## Calculated maximum zone-centre phonon frequency without LO shift and density for crystals of space group R-3m

For 19 crystals of space group R-3m, maximum zone-centre phonon frequency without LO shift and density were computed at the SevenNet-l3i5 level with SevenNet, as listed below.

```
crystal      max. phonon at Γ, no LO shift (cm⁻¹)  density (g/cm³)
Hf2Ta3C5                                   664.81           13.589
Hf2CO                                      619.93           12.785
TiW2B6                                     833.94           10.035
Cu3Rh3Sn2                                  203.67           10.029
Ga2Fe3Co3                                  262.22            8.520
Mg4Hg3O7                                   572.22            8.171
ScAuO2                                     595.75            7.968
ZnPbSe2                                    148.27            7.377
InCuSe2                                    149.92            6.747
ZrNbO4                                     533.31            6.209
Sn5Te2S3                                   209.01            5.660
CuCrO2                                     584.43            5.334
NiRuSi4                                    306.61            5.253
Sc3AlCd2O8                                 628.26            4.791
Sc2GeTe2Se2                                298.03            4.585
Mg2ScGa3O8                                 638.92            4.581
SrZnO2                                     780.19            3.940
K4HgP2                                     322.44            2.719
Na4LiF5                                    480.58            2.673
```

Hf2Ta3C5 has the highest density in the table, 13.589 g/cm³, and Na4LiF5 the lowest, 2.673 g/cm³. Maximum zone-centre phonon frequency without LO shift and density look unrelated across these entries. Hf2CO and Sc3AlCd2O8 have nearly the same maximum zone-centre phonon frequency without LO shift, 619.93 cm⁻¹ and 628.26 cm⁻¹, but clearly different densities, 12.785 g/cm³ and 4.791 g/cm³.